# Density and elastic constant C44 of crystals of two elements

Logged here are 9 crystals of two elements with their density and elastic constant C44, computed at the PBE level using VASP 6.6.1.

\begin{tabular}{lrr}
\hline
crystal & density (g/cm³) & C44 (GPa) \\
\hline
TbN (rock salt) & 9.712 & 110.9 \\
GaPt3 (Cu3Au type) & 17.765 & 94.7 \\
Pd3Ge (Cu3Au type) & 10.711 & 67.9 \\
Y2O3 (R-3c) & 5.078 & 64.2 \\
ErH2 (fluorite) & 7.861 & 59.6 \\
GeS (rock salt) & 4.343 & 34.7 \\
GaH3 (Fd-3m) & 2.392 & 32.8 \\
LuTl3 (Cu3Au type) & 12.166 & 16.7 \\
Hf2Co (antifluorite) & 11.760 & 7.6 \\
\hline
\end{tabular}

Elastic constant C44 runs from 7.6 GPa for Hf2Co up to 110.9 GPa for TbN. Sorting by density does not bring the elastic constant C44 into any recognisable order here.